The table below lists the minimum direct gap and effective hole mass of 9 crystals with the rock-salt structure, all calculated with PBEsol in FLEUR MaX-R8.1. These calculations start from structures previously relaxed with r2SCAN.

```
crystal  minimum direct gap (eV)  hole mass (mₑ)
CsF                          5.7            1.93
NaCl                         5.0            1.24
NaBr                         4.1            0.96
CaO                          3.9            0.83
KI                           3.8            1.04
RbI                          3.7            1.14
SrO                          3.3            0.82
AgCl                         2.9            0.68
MgSe                         2.5            0.34
```

The minimum direct gap and the effective hole mass broadly go together: where the minimum direct gap is larger, the effective hole mass is usually larger as well. One exception is NaBr: its minimum direct gap of 4.1 eV is larger than that of RbI (3.7 eV), but its effective hole mass, 0.96 mₑ, is smaller than the 1.14 mₑ of RbI.